This table covers 7 films that contain cadmium. The columns give surface energy, mean nearest-neighbour distance, ionisation energy and electron affinity, calculated with PBEsol+D3(BJ) using SIESTA.

```
crystal          crystal structure    film  surface energy (J/m²)  mean nearest-neighbour distance (Å)  ionisation energy (eV)  electron affinity (eV)
Zn3Cd2S5(11-20)                R3m   3.9 Å                  0.645                                2.309                    6.29                    3.41
CdS(11-20)                wurtzite   4.1 Å                  0.618                                2.455                    6.11                    3.50
CdZnS2(11-20)                 P3m1   7.9 Å                  0.658                                2.344                    6.26                    3.85
Cd2TeSe(100)                Pmn2_1   8.9 Å                  0.475                                2.653                    5.65                    3.90
Cd2HgS3(11-20)                P3m1   6.2 Å                  0.704                                2.479                    5.56                    3.92
ZnCdSe2(11-20)                 R3m   8.3 Å                  0.629                                2.468                    5.76                    3.95
ZnCdO2(100)                 Pmn2_1  10.2 Å                  1.380                                1.993                    5.61                    4.84
```

The ionisation energy ranges from 5.56 eV for Cd2HgS3(11-20) to 6.29 eV for Zn3Cd2S5(11-20). Sorting by the ionisation energy roughly sorts the crystals by the electron affinity in reverse. CdZnS2(11-20) and CdS(11-20) go against the tendency. The ionisation energy is higher for CdZnS2(11-20), at 6.26 eV against 6.11 eV. Its electron affinity is still larger, at 3.85 eV against 3.50 eV. The 4 crystals that contain sulfur have a mean ionisation energy of 6.05 eV. The others average 5.67 eV.